### Band gaps of crystals of three elements

We calculated band gaps for 9 crystals of three elements with rev-vdW-DF2, using CP2K, and put the results in the table below. The geometries come from an earlier relaxation with PBEsol. The mean atomic mass follows directly from the chemical formula, so no calculation was needed for it.

| crystal | structure | band gap (eV) | mean atomic mass (u) |
|---|---|---|---|
| GaGeN2 | P6_3/mmc | 0.000 | 42.59 |
| InBP2 | R3m | 0.000 | 46.89 |
| TiZnO3 | R-3 | 3.048 | 32.25 |
| Y3Ge6N11 | P4bm | 2.762 | 42.83 |
| Sc2InN3 | P-3m1 | 1.024 | 41.13 |
| Ti2SiGe | P-6m2 | 0.000 | 49.11 |
| TiSi5C6 | P3m1 | 0.972 | 21.70 |
| TaNO | C2/m | 2.326 | 70.32 |
| ScAlN2 | Cm | 1.705 | 24.99 |

If you try to line up band gap against mean atomic mass here, no pattern really shows up.